In VASP, we ran PBE+U calculations on 10 crystals that contain germanium. The table holds the resulting volume per atom and net spin moment per atom. The mean atomic mass follows from the formula of each crystal, so it is not a calculated result.

| crystal | volume per atom (Å³) | net moment per atom (μB) | mean atomic mass (u) |
|---|---|---|---|
| K3CoGe2O7 (C2/c) | 17.70 | 0.308 | 33 |
| GdFe2CoGe2 (P6/mmm) | 15.19 | 0.831 | 79 |
| Ca3Fe2Ge4O14 (P321) | 12.73 | 0.000 | 32 |
| Sr2MnGe2O7 (P-42_1m) | 15.84 | 0.000 | 41 |
| FeAg2GeO4 (Pc) | 14.66 | 0.502 | 51 |
| V2FeGe2O8 (P2_1/c) | 12.07 | 0.000 | 33 |
| Eu3Pd4Ge4 (I-43m) | 22.16 | 1.961 | 107 |
| Gd5Ge2Sb2 (Cmce) | 27.25 | 4.210 | 131 |
| Cs2Co2Ge2O7 (P-31m) | 14.13 | 0.000 | 49 |
| Rb2Mn3GeF12 (R-3m) | 17.49 | 0.278 | 35 |

If you split the table into the 6 crystals that contain oxygen and the rest, the mean net spin moment per atom is 0.135 μB for the first group and 1.820 μB for the second. If you compare the mean atomic mass and the net spin moment per atom column, you will see that a higher mean atomic mass mostly goes with a larger net spin moment per atom. One exception is Cs2Co2Ge2O7, whose mean atomic mass of 49 u is higher than the 33 u of K3CoGe2O7, whilst its net spin moment per atom, 0.000 μB, is smaller than 0.308 μB.